**Volume per atom, density and formation energy of crystals that contain platinum**

Below you'll find the volume per atom, density and formation energy of 8 crystals that contain platinum. Everything was calculated in VASP 6.6.1 at the PBE level.

<table>
<tr><th>crystal</th><th>structure</th><th>volume per atom (Å³)</th><th>density (g/cm³)</th><th>formation energy (eV/atom)</th></tr>
<tr><td>MgIn3Pt2</td><td>R3m</td><td>22.2</td><td>9.478</td><td>-0.5401</td></tr>
<tr><td>In2Hg3Pt3</td><td>Pm</td><td>21.4</td><td>13.715</td><td>-0.1023</td></tr>
<tr><td>NiPtTe2</td><td>P-3m1</td><td>20.4</td><td>10.338</td><td>-0.1989</td></tr>
<tr><td>Pt2As</td><td>P4/nmm</td><td>17.2</td><td>14.951</td><td>-0.0285</td></tr>
<tr><td>Zn3AlPt3Pb</td><td>Amm2</td><td>16.9</td><td>12.479</td><td>-0.2934</td></tr>
<tr><td>Ni2PtRuSi2Ge2</td><td>Pm</td><td>14.2</td><td>8.998</td><td>-0.4279</td></tr>
<tr><td>NiCuPt2</td><td>P-6m2</td><td>13.9</td><td>15.351</td><td>-0.0650</td></tr>
<tr><td>LiFeNiPt</td><td>Pmmm</td><td>12.6</td><td>10.451</td><td>-0.1955</td></tr>
</table>

Pt2As has the highest formation energy here, -0.0285 eV/atom. At the other end is MgIn3Pt2, with -0.5401 eV/atom. Roughly speaking, crystals with a higher formation energy tend to have a higher density too. NiPtTe2 and Zn3AlPt3Pb don't follow the trend. The formation energy of NiPtTe2 is -0.1989 eV/atom, that of Zn3AlPt3Pb -0.2934 eV/atom, yet NiPtTe2 has the lower density: 10.338 g/cm³ against 12.479 g/cm³.